The table below gives the change in volume per atom, substitution energy and distance to the site's neighbours for 11 nitrogen-doped crystals that contain carbon. All numbers come from PBEsol calculations run in Quantum ESPRESSO 7.5.

| crystal | crystal structure | defect | change in volume (%) | substitution energy (eV) | mean distance to neighbours (Å) |
|---|---|---|---|---|---|
| Zr3NbC4 | R-3m | N-doped, cell of 32 atoms | -0.4 | -2.389 | 2.3181 |
| Ti2C | I4_1/amd | N-doped, cell of 24 atoms | -0.7 | -2.250 | 2.0653 |
| MoSiC2 | P3m1 | N-doped, cell of 48 atoms | -0.4 | -1.775 | 1.9932 |
| LaC2 | I4/mmm | N-doped, cell of 24 atoms | -1.0 | -1.738 | 1.2682 |
| TiMoC2 | R-3m | N-doped, cell of 28 atoms | -0.2 | -1.421 | 2.1893 |
| HfSi4C5 | I-4 | N-doped, cell of 40 atoms | -0.6 | -0.905 | 1.9292 |
| Li2Fe2CS | P4mm | N-doped, cell of 24 atoms | -0.8 | -0.884 | 1.9185 |
| Si3GeC2 | C222_1 | N-doped, cell of 24 atoms | -0.7 | -0.703 | 1.9378 |
| Si3Ge2Sn2C3 | P3m1 | N-doped, cell of 30 atoms | 0.2 | -0.673 | 1.8185 |
| SiC | P6_3mc | N-doped, cell of 32 atoms | -0.5 | -0.332 | 1.9169 |
| C | P6_3/mmc | N-doped, cell of 48 atoms | -0.3 | 4.235 | 1.5598 |

Of all crystals in the table, N-doped C has the highest substitution energy, at 4.235 eV. N-doped Zr3NbC4 has the lowest substitution energy, at -2.389 eV. The distance to the site's neighbours and the substitution energy seem to move in opposite directions. There may be exceptions to this. One exception can be seen when N-doped Si3GeC2 is compared with N-doped LaC2. N-doped Si3GeC2 has the larger distance to the site's neighbours, 1.9378 Å against 1.2682 Å. But its substitution energy is higher, -0.703 eV against -1.738 eV. The defect energies assume exchange of atoms with the pure elements. The defects themselves are neutral.